Computed distance to the site's neighbours and change in volume per atom for selenium-doped crystals that contain chlorine

The following table holds calculated distance to the site's neighbours and change in volume per atom for 20 selenium-doped crystals that contain chlorine. UPET 0.3.1 was used with PET-OMat-S for all of them.

\begin{tabular}{lrrrr}
\hline
crystal & crystal structure & defect & mean distance to neighbours (Å) & change in volume (\%) \\
\hline
NaLiCl2O8 & Amm2 & Se-doped, cell of 24 atoms & 1.67 & 4.690 \\
CsRbCl2O6 & R3m & Se-doped, cell of 30 atoms & 1.70 & -1.240 \\
Cu3TeS3Cl & Cm & Se-doped, +0.5\% biaxial strain in the (11-20) plane, cell of 32 atoms & 2.37 & 0.286 \\
LiCl & Immm & Se-doped, +1.5\% biaxial strain in the (110) plane, cell of 54 atoms & 2.48 & 1.575 \\
Li5AgCl6 & P-3m1 & Se-doped, cell of 48 atoms & 2.53 & 1.928 \\
Mg4AsBr3Cl2 & P-62m & Se-doped, cell of 30 atoms & 2.53 & 0.448 \\
Hg3S2Cl2 & I2\_13 & Se-doped, cell of 28 atoms & 2.56 & 0.841 \\
Li4BrCl3 & Cmmm & Se-doped, cell of 32 atoms & 2.57 & -0.286 \\
NaScCl4 & Pbcn & Se-doped, cell of 24 atoms & 2.60 & 1.190 \\
Mg2PCl & R3m & Se-doped, +1.2\% biaxial strain in the (0001) plane, cell of 28 atoms & 2.62 & 2.631 \\
Li3ClO & Pm-3m & Se-doped, cell of 40 atoms & 2.68 & 1.482 \\
Sc2PCl3 & P4/mmm & Se-doped, cell of 24 atoms & 2.75 & 1.124 \\
NaCl & rock salt & Se-doped, cell of 54 atoms & 2.82 & 1.851 \\
Zr2Ge2PCl & P4mm & Se-doped, cell of 24 atoms & 2.84 & 1.265 \\
Ca2SnPCl3 & P4/mmm & Se-doped, cell of 28 atoms & 3.02 & 2.539 \\
CaHCl & P6\_3/mmc & Se-doped, cell of 24 atoms & 3.02 & 0.858 \\
Na3ICl2 & P-3m1 & Se-doped, +2.4\% biaxial strain in the (0001) plane, cell of 24 atoms & 3.06 & 0.240 \\
Na3ClO & Pm-3m & Se-doped, cell of 40 atoms & 3.11 & 0.280 \\
KCl & Immm & Se-doped, −1\% biaxial strain in the (110) plane, cell of 32 atoms & 3.19 & 0.818 \\
RbCl & R-3m & Se-doped, +1\% biaxial strain in the (111) plane, cell of 32 atoms & 3.51 & 0.988 \\
\hline
\end{tabular}

The change in volume per atom does not tell us much about the distance to the site's neighbours here. Se-doped NaLiCl2O8 has the largest change in volume per atom, with 4.690 %. Se-doped CsRbCl2O6 has the smallest, with -1.240 %.